Computed values for crystals of space group R-3m: volume per atom, density of states near the Fermi level and formation energy

I calculated the volume per atom, density of states near the Fermi level and formation energy of 9 crystals of space group R-3m with PBEsol, using GPAW 26.7.0, and put the results in the table below.

| crystal | volume per atom (Å³) | DOS within 0.2 eV of the Fermi level (states/eV per atom) | formation energy (eV/atom) |
|---|---|---|---|
| MnMo | 13.2 | 1.389 | 0.35 |
| YSc | 27.0 | 1.582 | 0.07 |
| SnBi3 | 31.8 | 0.533 | 0.03 |
| CoNi | 10.5 | 1.068 | 0.01 |
| Sr2CdHg4Sn | 25.5 | 0.487 | -0.45 |
| Cd2SeS | 20.9 | 0.231 | -0.50 |
| ScZrH4 | 8.8 | 0.250 | -0.73 |
| SrZrSb2 | 29.0 | 0.245 | -0.84 |
| TiMoN2 | 9.6 | 0.535 | -1.12 |

The density of states near the Fermi level ranges from 0.231 states/eV per atom for Cd2SeS up to 1.582 states/eV per atom for YSc. As a rough trend, the entries with a higher formation energy also have a higher density of states near the Fermi level. One case that doesn't fit is Cd2SeS compared with TiMoN2. The formation energy of Cd2SeS is -0.50 eV/atom and that of TiMoN2 is -1.12 eV/atom, but the density of states near the Fermi level of Cd2SeS (0.231 states/eV per atom) is lower than the 0.535 states/eV per atom of TiMoN2.